Films with (0001) faces: ionisation energy and minimum direct gap

The table below gives calculated values of the ionisation energy and minimum direct gap for 9 films with (0001) faces. All calculations used PBE0@PBE as implemented in GPAW 26.7.0. Each structure had been relaxed with PBE before the present calculations.

| crystal | crystal structure | film | ionisation energy (eV) | minimum direct gap (eV) |
|---|---|---|---|---|
| GaInO3(0001) | R-3 | 4.8 Å | 6.983 | 3.550 |
| AlGaO3(0001) | R-3 | 8.9 Å | 8.238 | 6.019 |
| MgSiO3(0001) | R-3 | 9.1 Å | 6.909 | 6.402 |
| Ga2O3(0001) | R-3c | 4.5 Å | 7.889 | 4.681 |
| SiO2(0001) | – | 9 Å, O at the surface | 10.176 | 6.313 |
| In2O3(0001) | R-3c | 4.9 Å | 7.202 | 3.273 |
| Al2O3(0001) | R-3c | 8.7 Å | 8.273 | 7.093 |
| Li3Sb(0001) | P6_3/mmc | 8.3 Å | 3.843 | 2.628 |
| SiGe(0001) | R-3m | 19.4 Å, H-capped | 5.192 | 2.184 |

- There is a clear tendency for the ionisation energy to be higher in crystals whose minimum direct gap is larger.
- Exceptions do occur. MgSiO3(0001) has a larger minimum direct gap than Ga2O3(0001) (6.402 eV against 4.681 eV), yet its ionisation energy is lower (6.909 eV against 7.889 eV).
- Similar minimum direct gaps do not guarantee similar ionisation energies: MgSiO3(0001) and SiO2(0001) have minimum direct gaps of 6.402 eV and 6.313 eV but ionisation energies of 6.909 eV and 10.176 eV.
- Al2O3(0001) shows the largest minimum direct gap in the set, 7.093 eV, and SiGe(0001) the smallest, 2.184 eV.